**Calculated band gap and volume per atom of crystals of space group R-3c**

For 10 crystals of space group R-3c, the band gap and volume per atom were calculated with r2SCAN in VASP. The values are given below.

| crystal | band gap (eV) | volume per atom (Å³) |
|---|---|---|
| Al2O3 | 7.18 | 8.479 |
| ScBO3 | 4.81 | 10.083 |
| YGaO3 | 4.85 | 11.013 |
| ZnGeO3 | 1.96 | 11.090 |
| TeO3 | 1.94 | 11.482 |
| NaBiO3 | 0.70 | 13.244 |
| Ga2Se3 | 0.00 | 21.536 |
| TeS3 | 0.00 | 21.593 |
| Lu2S3 | 2.87 | 23.786 |
| TeSe3 | 0.00 | 25.098 |

A larger volume per atom tends to go with a smaller band gap, though not in every case. Lu2S3 and NaBiO3 run against this. Lu2S3 has the larger volume per atom (23.786 Å³ against 13.244 Å³), but its band gap, 2.87 eV, is larger than the 0.70 eV of NaBiO3. For YGaO3 and ZnGeO3, the volumes per atom nearly coincide at 11.013 Å³ and 11.090 Å³, whereas the band gap is 4.85 eV for YGaO3 and 1.96 eV for ZnGeO3.